For 9 films that contain zirconium, the minimum direct gap and ionisation energy were calculated with LDA using VASP, and the results are collected in the table below. The geometries come from an earlier relaxation with PBEsol.

| crystal | crystal structure | film | minimum direct gap (eV) | ionisation energy (eV) |
|---|---|---|---|---|
| BaCaZr2O6(100) | Imm2 | 11.7 Å | 3.88 | 5.812 |
| ZrSiC2(11-20) | R3m | 6.6 Å | 0.86 | 3.907 |
| ZrSiO4(001) | I4_1/a | 7.8 Å | 4.20 | 7.747 |
| Ba2ZrO4(001) | I4/mmm | 20.2 Å | 3.08 | 4.151 |
| ZrSeO(001) | P2_13 | 11.6 Å | 1.51 | 4.742 |
| ZrO2(100) | P4_2/nmc | 9.0 Å | 3.04 | 5.473 |
| ZrTiO4(100) | C2/m | 12.1 Å | 3.05 | 7.701 |
| ZrInAgTe3(010) | P2_1/m | 8.2 Å | 0.75 | 5.196 |
| ZrHfO4(010) | Pc | 15.7 Å | 3.62 | 7.613 |

- ZrSiO4(001) has the largest minimum direct gap in the table, at 4.20 eV, whereas the smallest minimum direct gap belongs to ZrInAgTe3(010), at 0.75 eV.
- Crystals with a larger minimum direct gap tend to have a higher ionisation energy as well, although the trend is not perfect.
- The trend does not hold everywhere. Compare BaCaZr2O6(100) and ZrTiO4(100), with a minimum direct gap of 3.88 eV and 3.05 eV respectively. Although BaCaZr2O6(100) has the larger minimum direct gap, its ionisation energy of 5.812 eV is lower than the 7.701 eV found for ZrTiO4(100).
- A further exception is Ba2ZrO4(001) compared with ZrO2(100): Ba2ZrO4(001) has the larger minimum direct gap (3.08 eV against 3.04 eV), yet its ionisation energy is lower (4.151 eV against 5.473 eV).
- Although the minimum direct gap of ZrO2(100) (3.04 eV) is almost equal to that of ZrTiO4(100) (3.05 eV), their ionisation energies differ clearly, at 5.473 eV and 7.701 eV.